For 6 point defects in crystals that contain cobalt, the distance to the site's neighbours and change in volume per atom shown below come from calculations with MACE-MPA-0, run in MACE 0.3.16.

```
crystal	crystal structure	defect	mean distance to neighbours (Å)	change in volume (%)
CoSbS	P2_13	12.5% Ni	2.4690	0.672
Fe8CoNi7	P2/m	7.14% Cu	2.5398	0.290
Co	fcc	Si-doped, cell of 27 atoms	2.5033	-0.333
Ti2MnCo	Heusler	V-doped, cell of 32 atoms	2.5297	-0.672
Co2Rh	P-6m2	4.17% Au	2.6503	1.381
FeCo	CsCl type	Cr-doped, cell of 32 atoms	2.4837	-0.036
```

No clear pattern links distance to the site's neighbours and change in volume per atom among these crystals.